Maximum zone-centre phonon frequency without LO shift and formation energy of crystals of four elements

The table below lists the maximum zone-centre phonon frequency without LO shift and formation energy of 6 crystals of four elements, calculated with PBE in CP2K.

| crystal | max. phonon at Γ, no LO shift (cm⁻¹) | formation energy (eV/atom) |
|---|---|---|
| LaTiSO2 (P4/mmm) | 432.94 | −2.505 |
| YCu2PS2 (I4/mmm) | 311.91 | −0.575 |
| SnPbSeS (P4/mmm) | 98.32 | −0.496 |
| BaPbAsI (Pmm2) | 163.91 | −0.728 |
| La2AlGaO6 (R-3) | 697.21 | −2.920 |
| ScCu2PS2 (I4/mmm) | 325.51 | −0.555 |

The maximum zone-centre phonon frequency without LO shift is highest for La2AlGaO6 and lowest for SnPbSeS, with values of 697.21 cm⁻¹ and 98.32 cm⁻¹. In general, the maximum zone-centre phonon frequency without LO shift tends to be lower where the formation energy is higher, though not in every case. For ScCu2PS2 (formation energy −0.555 eV/atom, maximum zone-centre phonon frequency without LO shift 325.51 cm⁻¹) and BaPbAsI (formation energy −0.728 eV/atom, maximum zone-centre phonon frequency without LO shift 163.91 cm⁻¹), the tendency fails: the higher formation energy belongs to ScCu2PS2, yet its maximum zone-centre phonon frequency without LO shift is higher.